# Calculated elastic constant C12, formation energy, elastic constant C33 and Fermi velocity of crystals that contain copper

CP2K calculations at the LDA level were carried out for 6 crystals that contain copper, and the resulting elastic constant C12, formation energy, elastic constant C33 and Fermi velocity are tabulated below.

```
crystal	structure	C12 (GPa)	formation energy (eV/atom)	C33 (GPa)	mean Fermi velocity (×10⁵ m/s)
CuPbO2	P4mm	117.4	-0.903	36.32	5.635
CuI2	P4/mmm	39.3	-0.170	12.13	5.789
Cu2AgSn	P-6m2	116.3	0.207	164.99	9.821
NiCu2Hg	P4/mmm	164.0	0.061	225.00	5.762
CuO	wurtzite	138.6	-0.605	305.72	2.429
GaCuO2	P4mm	129.5	-0.924	52.07	5.188
```

Crystals with a higher elastic constant C33 tend to have a higher elastic constant C12 as well. An exception is formed by Cu2AgSn and CuPbO2: the elastic constant C33 of Cu2AgSn (164.99 GPa) is higher than that of CuPbO2 (36.32 GPa), yet its elastic constant C12 (116.3 GPa) is lower than that of CuPbO2 (117.4 GPa). Among the crystals listed, NiCu2Hg has the highest elastic constant C12, at 164.0 GPa, and CuI2 the lowest, at 39.3 GPa.